# The minimum direct gaps of crystals of four elements

The table covers 11 crystals of four elements. Its columns give the minimum direct gaps, as calculated with rSCAN in VASP. Before the calculations, all structures were relaxed with PBE. The column for mean atomic mass is taken from the formula of each crystal. It is not a calculated result.

| crystal | structure | mean atomic mass (u) | minimum direct gap (eV) |
|---|---|---|---|
| CaGa2Si2O8 | P-3c1 | 28.0 | 4.403 |
| Y2Si3N4O3 | P-42_1m | 30.5 | 3.911 |
| ZrHf2SnO8 | Cmmm | 57.9 | 3.211 |
| K2NaNb3O9 | P3m1 | 34.9 | 2.972 |
| Sr3HfTi2O9 | P4/mmm | 45.4 | 2.471 |
| AlGaInN3 | I4mm | 42.3 | 1.731 |
| MgPbSeS | R3m | 85.6 | 1.593 |
| WMoTeO9 | Amm2 | 45.9 | 1.511 |
| K2NaNb3S9 | P3m1 | 44.6 | 0.788 |
| GeSn2Te2Se | P3m1 | 107.4 | 0.487 |
| K2NaNb3Se9 | P3m1 | 72.7 | 0.486 |

The minimum direct gap ranges from 0.486 eV for K2NaNb3Se9 to 4.403 eV for CaGa2Si2O8. The minimum direct gap and the mean atomic mass tend to move in opposite directions. A larger minimum direct gap usually goes with a lower mean atomic mass. ZrHf2SnO8 and AlGaInN3 are an exception. ZrHf2SnO8 has the larger minimum direct gap (3.211 eV against 1.731 eV). Yet its mean atomic mass is higher, at 57.9 u against 42.3 u. Down the group, the minimum direct gap falls at each step: K2NaNb3O9 2.972 eV, K2NaNb3S9 0.788 eV, K2NaNb3Se9 0.486 eV.